This table covers 11 tellurium vacancies. Its columns give the maximum gap near the Fermi level and outward shift of the neighbours. The numbers come from LDA calculations run in CP2K.

| crystal | crystal structure | defect | max. gap near the Fermi level (eV) | mean outward shift of neighbours (Å) |
|---|---|---|---|---|
| CdTe | wurtzite | Te vacancy, cell of 35 atoms | 1.05 | −0.44 |
| Zn2TeSe | R3m | Te vacancy, +0.5% biaxial strain in the (0001) plane, cell of 27 atoms | 0.98 | −0.40 |
| Al2TeSe | – | Te vacancy, sheet, cell of 35 atoms | 1.12 | −0.39 |
| MgZnCd3Te5 | R3m | Te vacancy (next to 3 Cd and 1 Mg), cell of 29 atoms | 0.97 | −0.38 |
| ZnCdTe2 | P3m1 | Te vacancy (next to 1 Cd and 3 Zn), cell of 35 atoms | 0.71 | −0.23 |
| BiSbTe2S | Cm | Te vacancy (site 1 of 4), cell of 29 atoms | 0.40 | −0.22 |
| GeTe | R3m | Te vacancy, cell of 31 atoms | 0.26 | −0.19 |
| Cd4Te2SeS | Pmm2 | Te vacancy, cell of 31 atoms | 0.98 | −0.18 |
| Cd3Hg3Te4Se2 | Cm | Te vacancy (next to 3 Cd and 1 Hg), cell of 23 atoms | 0.20 | −0.16 |
| MoTe2 | – | Te vacancy, sheet, cell of 35 atoms | 0.85 | −0.09 |
| Ge2TeS | Pm | Te vacancy, +0.8% biaxial strain in the (001) plane, cell of 31 atoms | 0.25 | −0.06 |

The maximum gap near the Fermi level is largest for the Te vacancy in Al2TeSe. Its value is 1.12 eV. The maximum gap near the Fermi level is smallest for the Te vacancy in Cd3Hg3Te4Se2. Its value is 0.20 eV. The outward shift of the neighbours and the maximum gap near the Fermi level tend to move in opposite directions. Where the outward shift of the neighbours is larger, the maximum gap near the Fermi level is usually smaller. A few crystals may not follow this. Not every crystal follows this trend. Compare the Te vacancy in Cd4Te2SeS with the Te vacancy in ZnCdTe2. The Te vacancy in Cd4Te2SeS has the larger outward shift of the neighbours of the two, −0.18 Å against −0.23 Å. Yet its maximum gap near the Fermi level is larger, 0.98 eV against 0.71 eV.